This table holds the bulk modulus and mean nearest-neighbour distance that I calculated for 7 crystals that contain sulfur. The calculations were done with r2SCAN+D4 in VASP 6.6.1.

```
crystal            bulk modulus (GPa)  mean nearest-neighbour distance (Å)
CdS (rock salt)                  85.8                                2.719
Mg3CdTe3S (Pmm2)                 43.4                                2.634
K4SeS (R-3m)                     19.5                                3.221
BeS (zinc blende)               100.3                                2.103
CdHg3Te3S (Pmm2)                 44.9                                2.701
GaS (rock salt)                  82.9                                2.595
SeS3 (Im-3m)                     90.1                                2.626
```

Sorting by mean nearest-neighbour distance shows a tendency: the crystals with a larger mean nearest-neighbour distance mostly have a lower bulk modulus. An exception is CdS: its mean nearest-neighbour distance (2.719 Å) is larger than that of Mg3CdTe3S (2.634 Å), yet its bulk modulus (85.8 GPa) is higher than that of Mg3CdTe3S (43.4 GPa).